**Calculated basal-plane Drude plasma energy, elastic constant C33, basal-plane product of resistivity and mean free path and lattice parameter a for crystals of space group I-4m2 that contain silver**

We now look at 7 crystals of space group I-4m2 that contain silver. Their basal-plane Drude plasma energy, elastic constant C33, basal-plane product of resistivity and mean free path and lattice parameter a, as given below, come from r2SCAN calculations carried out in the unnamed plane-wave code.

<table>
<tr><th>crystal</th><th>basal-plane Drude plasma energy (eV)</th><th>C33 (GPa)</th><th>basal-plane product of resistivity and mean free path (×10⁻¹⁶ Ω m²)</th><th>a (Å)</th></tr>
<tr><td>Cu2AgIr</td><td>3.33</td><td>228.97</td><td>13.97</td><td>3.718</td></tr>
<tr><td>CuAg2Sn</td><td>6.93</td><td>112.01</td><td>12.56</td><td>4.205</td></tr>
<tr><td>TiGa2Ag</td><td>4.49</td><td>150.31</td><td>12.34</td><td>3.865</td></tr>
<tr><td>TiAl2Ag</td><td>4.39</td><td>165.97</td><td>11.48</td><td>3.905</td></tr>
<tr><td>Cu2AgPt</td><td>6.79</td><td>207.94</td><td>9.47</td><td>3.780</td></tr>
<tr><td>InCuAg2</td><td>8.82</td><td>113.05</td><td>8.71</td><td>4.125</td></tr>
<tr><td>AlCuAg2</td><td>8.85</td><td>156.87</td><td>7.91</td><td>3.865</td></tr>
</table>

There is a general tendency for the elastic constant C33 to be lower in crystals whose lattice parameter a is larger. Not every pair follows this. Although TiAl2Ag has a larger lattice parameter a than TiGa2Ag (3.905 Å against 3.865 Å), its elastic constant C33 is higher (165.97 GPa against 150.31 GPa). CuAg2Sn has the largest lattice parameter a of the table, 4.205 Å. At the other end is Cu2AgIr, with 3.718 Å.